### Exercise: comparing density and elastic constant C11 across crystals with the antifluorite structure

Here we look at 6 crystals with the antifluorite structure. Their density and elastic constant C11 were calculated with LDA, using the unnamed code, and are collected in the table. No calculation is needed for the mean atomic mass, which is determined by the formula alone.

| crystal | density (g/cm³) | mean atomic mass (u) | C11 (GPa) |
|---|---|---|---|
| Zn2Sn | 6.83 | 83 | 60.90 |
| Mg2Sn | 3.76 | 56 | 81.45 |
| Zn2Ge | 6.70 | 68 | 92.20 |
| Zn2Si | 5.55 | 53 | 111.94 |
| Mg2Ge | 3.24 | 40 | 119.37 |
| Mg2Si | 2.08 | 26 | 123.68 |

The elastic constant C11 ranges from 60.90 GPa for Zn2Sn up to 123.68 GPa for Mg2Si. Crystals with a higher elastic constant C11 mostly have a lower mean atomic mass. A case that runs against it is Zn2Ge, whose elastic constant C11 of 92.20 GPa exceeds the 81.45 GPa of Mg2Sn, while its mean atomic mass of 68 u is higher than the value for Mg2Sn, 56 u. In the series Zn2Si 111.94 GPa, Zn2Ge 92.20 GPa, Zn2Sn 60.90 GPa, only one element changes, and the elastic constant C11 decreases every time it is replaced by the next heavier one.